Calculated lattice parameter c, density and minimum direct gap for crystals of space group R-3c that contain oxygen

Listed below are 14 crystals of space group R-3c that contain oxygen together with their lattice parameter c, density and minimum direct gap, as obtained from calculations with r2SCAN in the unnamed code.

```
crystal   c (Å)  density (g/cm³)  minimum direct gap (eV)
LaRhO3   12.995            7.768                    1.009
ScCoO3   12.077            5.394                    1.122
CoCO3    14.809            4.269                    1.746
Cs6Cl4O  16.805            3.690                    2.518
NiCO3    14.648            4.421                    3.078
LiNbO3   13.688            4.622                    3.090
AlBiO3   12.956            8.772                    3.136
MnCO3    15.548            3.744                    3.493
AlGaO3   13.062            5.225                    3.843
InBO3    15.514            5.495                    4.035
SrZrO3   14.178            5.401                    4.331
LaScO3   13.856            5.793                    4.625
LuGaO3   12.791            9.070                    4.657
YGaO3    12.893            6.264                    4.942
```

Ordering the crystals by lattice parameter c shows that the density mostly runs the other way. Those with a larger lattice parameter c usually have a lower density. The trend does not hold for all pairs. The lattice parameter c of LaRhO3 is larger than that of ScCoO3 (12.995 Å against 12.077 Å), but its density is higher (7.768 g/cm³ against 5.394 g/cm³). The crystals Cs6Cl4O and ScCoO3 mark the two ends of the range in lattice parameter c, with 16.805 Å and 12.077 Å, respectively. Separating out the 3 crystals that contain gallium gives a mean lattice parameter c of 12.915 Å for this subset and 14.279 Å for the others. A similar lattice parameter c does not imply a similar density. For LuGaO3 and YGaO3, the lattice parameter c is 12.791 Å and 12.893 Å, respectively, while the density is 9.070 g/cm³ and 6.264 g/cm³.